### Crystals that contain carbon: net spin moment per atom and volume per atom

The table below lists the net spin moment per atom and volume per atom of 15 crystals that contain carbon, as calculated with PBE+U in VASP 6.6.1.

<table>
<tr><th>crystal</th><th>net moment per atom (μB)</th><th>volume per atom (Å³)</th></tr>
<tr><td>CrCuC2O6 (R-3)</td><td>0.300</td><td>9.94</td></tr>
<tr><td>GdIrC2 (Pnma)</td><td>1.750</td><td>12.64</td></tr>
<tr><td>Gd3WC7 (Cmcm)</td><td>1.995</td><td>12.64</td></tr>
<tr><td>Gd3ReC7 (Cmcm)</td><td>1.913</td><td>12.95</td></tr>
<tr><td>GdIrC4 (Pbam)</td><td>1.179</td><td>13.70</td></tr>
<tr><td>KGdC2O6 (C2/c)</td><td>0.700</td><td>13.99</td></tr>
<tr><td>La2GdV2C6 (I4/mmm)</td><td>0.619</td><td>14.72</td></tr>
<tr><td>CaFeCO4 (Cccm)</td><td>0.000</td><td>15.19</td></tr>
<tr><td>Gd4Ni3C5 (C2/m)</td><td>2.407</td><td>15.25</td></tr>
<tr><td>Eu3ReC7 (Cmcm)</td><td>1.924</td><td>15.27</td></tr>
<tr><td>K2CoC2O6 (Fdd2)</td><td>0.273</td><td>15.60</td></tr>
<tr><td>GdPt2C (P6_222)</td><td>1.773</td><td>16.70</td></tr>
<tr><td>EuPt2C (P6_222)</td><td>1.749</td><td>17.14</td></tr>
<tr><td>Gd2ReC2 (Pnma)</td><td>2.860</td><td>17.30</td></tr>
<tr><td>Na2EuP2C (P2_1/c)</td><td>0.000</td><td>23.94</td></tr>
</table>

The largest volume per atom in the table is found for Na2EuP2C (23.94 Å³), the smallest for CrCuC2O6 (9.94 Å³). The volume per atom and the net spin moment per atom do not appear to be related in any clear way here. A mean volume per atom of 18.78 Å³ is found for the 3 crystals that contain europium, compared with 14.22 Å³ for the rest. A similar volume per atom does not imply a similar net spin moment per atom: CaFeCO4 and Gd4Ni3C5, at 15.19 Å³ and 15.25 Å³, have a net spin moment per atom of 0.000 μB and 2.407 μB respectively.